**Calculated substitution energy and distance to the site's neighbours for point defects in crystals that contain oxygen**

This brief covers 21 point defects in crystals that contain oxygen. Their substitution energy and distance to the site's neighbours were calculated with r2SCAN+D3(BJ)-ATM, run in the unnamed code.

```
crystal    crystal structure                                                             defect  substitution energy (eV)  mean distance to neighbours (Å)
CaMoO4                I4_1/a                                          V-doped, cell of 48 atoms                     1.379                             1.72
ZnGeO3                  Pnma                                         Si-doped, cell of 40 atoms                    -2.815                             1.82
HfO2                P4_2/nmc                                          V-doped, cell of 48 atoms                     3.937                             1.83
SiO2                P4_2/mnm                                         Al-doped, cell of 24 atoms                     1.160                             1.85
LaVO4                 P2_1/c                                         Ta-doped, cell of 24 atoms                    -0.673                             1.86
SrMoO4                I4_1/a                                         Ta-doped, cell of 24 atoms                     0.179                             1.86
MgSiO3                  Cmcm                                          B-doped, cell of 60 atoms                     5.339                             1.95
KNbO3                   Amm2                                         Ta-doped, cell of 40 atoms                    -0.734                             2.01
BaSrZr2O6              I-42m                                         Nb-doped, cell of 40 atoms                     2.990                             2.04
Al4Bi2O9                Pbam                                         Zn-doped, cell of 30 atoms                     6.420                             2.04
GeSnO4                  Cmmm                                         Sb-doped, cell of 24 atoms                     1.783                             2.04
MgO2                    Pa-3                                         Li-doped, cell of 48 atoms                     3.646                             2.10
Ga2O3                   C2/m                                         Ca-doped, cell of 30 atoms                     1.241                             2.13
Cu4O3               I4_1/amd                                         Cl-doped, cell of 28 atoms                     2.601                             2.15
MgO                rock salt                                         Hf-doped, cell of 54 atoms                     5.067                             2.21
BaRuO3              P6_3/mmc                                         Se-doped, cell of 30 atoms                     4.314                             2.36
SrSiO3      cubic perovskite                                         Na-doped, cell of 40 atoms                     4.441                             2.56
ThO2                  I4/mmm  Cl-doped, −2% biaxial strain in the (001) plane, cell of 24 atoms                     7.543                             2.57
CaO                rock salt                                         As-doped, cell of 32 atoms                     8.351                             2.64
Sr3V2O8                 R-3m                                         Na-doped, cell of 26 atoms                     5.679                             2.72
La2O3                  P-3m1                                         Se-doped, cell of 45 atoms                     4.929                             2.79
```

Se-doped La2O3 has the largest distance to the site's neighbours (2.79 Å), while V-doped CaMoO4 has the smallest distance to the site's neighbours (1.72 Å). As a tendency, a larger distance to the site's neighbours goes with a higher substitution energy. Cl-doped Cu4O3 and B-doped MgSiO3 run against this: Cl-doped Cu4O3 has the larger distance to the site's neighbours (2.15 Å against 1.95 Å), yet its substitution energy is lower, 2.601 eV against 5.339 eV. V-doped HfO2 and Ta-doped LaVO4 have nearly the same distance to the site's neighbours (1.83 Å and 1.86 Å) but clearly different substitution energy: 3.937 eV against -0.673 eV.

The pure elements serve as the reservoir for exchanged atoms, and all defects are neutral.